## Overview of minimum direct gap, mean nearest-neighbour distance and electron affinity in films with (110) faces

For 10 films with (110) faces, the table gives the minimum direct gap, mean nearest-neighbour distance and electron affinity calculated with PBE in Quantum ESPRESSO.

```
crystal       crystal structure                    film  minimum direct gap (eV)  mean nearest-neighbour distance (Å)  electron affinity (eV)
CsCl(110)             rock salt                   7.5 Å                     3.86                                3.459                     1.4
CaSe(110)             rock salt                   6.3 Å                     1.18                                2.926                     2.8
PbSe(110)             rock salt                  13.2 Å                     0.98                                2.904                     3.7
In2BiSb(110)                  –  9 Å, Bi at the surface                     0.56                                2.874                     3.7
LiI(110)              rock salt                   4.3 Å                     3.93                                2.691                     2.2
PbSnS2(110)              Pmc2_1                   8.9 Å                     1.31                                2.646                     3.5
SrCa2F6(110)               Immm                   6.5 Å                     6.37                                2.379                     1.5
TiO2(110)                rutile                   6.6 Å                     2.37                                1.860                     5.1
V2Cd2O7(110)               C2/m                  16.6 Å                     2.66                                1.817                     4.6
SnSiO4(110)              C222_1                   5.3 Å                     2.77                                1.712                     5.6
```

Electron affinity ranges from 1.4 eV for CsCl(110) to 5.6 eV for SnSiO4(110). Electron affinity and mean nearest-neighbour distance tend to move in opposite directions here: a larger mean nearest-neighbour distance mostly comes with a smaller electron affinity. Not every pair follows this. For PbSe(110), the mean nearest-neighbour distance is larger than for SrCa2F6(110) (2.904 Å against 2.379 Å), but the electron affinity is larger (3.7 eV against 1.5 eV). Of the crystals in the table, 3 contain oxygen. Their mean electron affinity is 5.1 eV, while the remaining ones average 2.7 eV.